Data for crystals of space group R-3m: calculated densities of states near the Fermi level

We calculated the densities of states near the Fermi level of 8 crystals of space group R-3m with PBEsol. The calculations were run in FLEUR, and the results are collected in the table below. All structures were first relaxed with PBE. Only then were the listed properties calculated, with a different method. Unlike the other columns, the mean atomic mass was not calculated but simply taken from the formula.

| crystal | mean atomic mass (u) | DOS within 0.2 eV of the Fermi level (states/eV per atom) |
|---|---|---|
| HfTaC2 | 96 | 0.3 |
| Y4MgScOs2 | 101 | 0.9 |
| ZrHf4C5 | 87 | 0.1 |
| Cd2TeSe | 108 | 0.3 |
| TaVC2 | 64 | 0.4 |
| CaSm | 95 | 5.0 |
| AlCu2Ag | 65 | 0.3 |
| Ag2Au5 | 172 | 0.3 |

The density of states near the Fermi level ranges from 0.1 states/eV per atom for ZrHf4C5 to 5.0 states/eV per atom for CaSm. No clear connection between the density of states near the Fermi level and the mean atomic mass can be seen in these data.